Crystals of two elements: Poisson's ratio, elastic constant C12 and transverse speed of sound

Below, 11 crystals of two elements with their Poisson's ratio, elastic constant C12 and transverse speed of sound, each value calculated at the SevenNet-l3i5 level in SevenNet 0.13.0.

\begin{tabular}{lrrrr}
\hline
crystal & structure & Poisson's ratio & C12 (GPa) & transverse speed of sound (km/s) \\
\hline
SiO2 & P3\_221 & 0.04 & -1.4 & 4.1 \\
Mn4N & Pm-3m & 0.29 & 64.0 & 3.4 \\
VMn2 & P6\_3/mmc & 0.35 & 210.8 & 3.2 \\
Al5Ni & I4/mcm & 0.36 & 75.7 & 3.0 \\
Mo3Si & Pm-3n & 0.37 & 205.3 & 2.9 \\
Al5Ru & I4/mcm & 0.37 & 89.7 & 2.7 \\
Zn3Mo & Cu3Au type & 0.38 & 126.6 & 2.0 \\
Ca3Ag2 & P4/mbm & 0.33 & 25.1 & 1.8 \\
Cu7Au & P-6m2 & 0.40 & 147.6 & 1.7 \\
Th3Pb2 & P4/mbm & 0.37 & 60.8 & 1.4 \\
Ca3Ga & Fm-3m & 0.44 & 25.1 & 1.1 \\
\hline
\end{tabular}

As transverse speed of sound goes up, Poisson's ratio mostly goes down: entries with a higher transverse speed of sound usually show a lower Poisson's ratio. The tendency breaks for Mo3Si and Ca3Ag2. Although the transverse speed of sound of Mo3Si (2.9 km/s) is higher than that of Ca3Ag2 (1.8 km/s), the Poisson's ratio of Mo3Si (0.37) is higher than that of Ca3Ag2 (0.33). Poisson's ratio ranges from 0.04 for SiO2 to 0.44 for Ca3Ga.